## The Fermi velocity, bulk modulus and density of crystals that contain indium

This table gives calculated values of the Fermi velocity, bulk modulus and density for 15 crystals that contain indium. The calculations were carried out with PBEsol in the unnamed code. The mean atomic mass needs no calculation, since it is determined by the formula of each crystal.

```
crystal                mean Fermi velocity (×10⁵ m/s)  mean atomic mass (u)  bulk modulus (GPa)  density (g/cm³)
Ta3In (P4/mmm)                                    3.7                   164               169.4           14.870
InPd3 (Cu3Au type)                                3.6                   109               172.8           11.519
ScInPdPt (F-43m)                                  6.7                   115               150.0           11.204
InAuPdGe (P3m1)                                   8.3                   123               106.9           10.644
InCuAuSb (P3m1)                                  10.0                   124                94.6           10.181
In3Au (Pmm2)                                     12.4                   135                58.8            9.997
InAuSn (half-Heusler)                            10.7                   144                75.2            9.943
In2CoNi (P4/mmm)                                  5.0                    87               142.9            9.759
InNi3 (I4/mmm)                                    1.9                    73               179.4            9.688
In2CoCu (Heusler)                                 5.5                    88               127.2            9.540
In2Rh (P4/mmm)                                    7.2                   111               110.4            8.868
InNiSb (half-Heusler)                             7.5                    98                96.2            8.286
InCuSe2 (R-3m)                                    4.9                    84                82.0            7.114
InSn (NiAs type)                                 10.4                   117                46.3            6.849
AlInAs2 (Amm2)                                    6.5                    73                80.4            5.914
```

A higher bulk modulus usually goes together with a lower Fermi velocity in this table. A case that does not fit is that of ScInPdPt and InCuSe2. The bulk modulus is 150.0 GPa for ScInPdPt and 82.0 GPa for InCuSe2, and the Fermi velocity is 6.7 ×10⁵ m/s and 4.9 ×10⁵ m/s, so the crystal with the higher bulk modulus here has the higher Fermi velocity. The values of Fermi velocity span the interval between InNi3, at 1.9 ×10⁵ m/s, and In3Au, at 12.4 ×10⁵ m/s.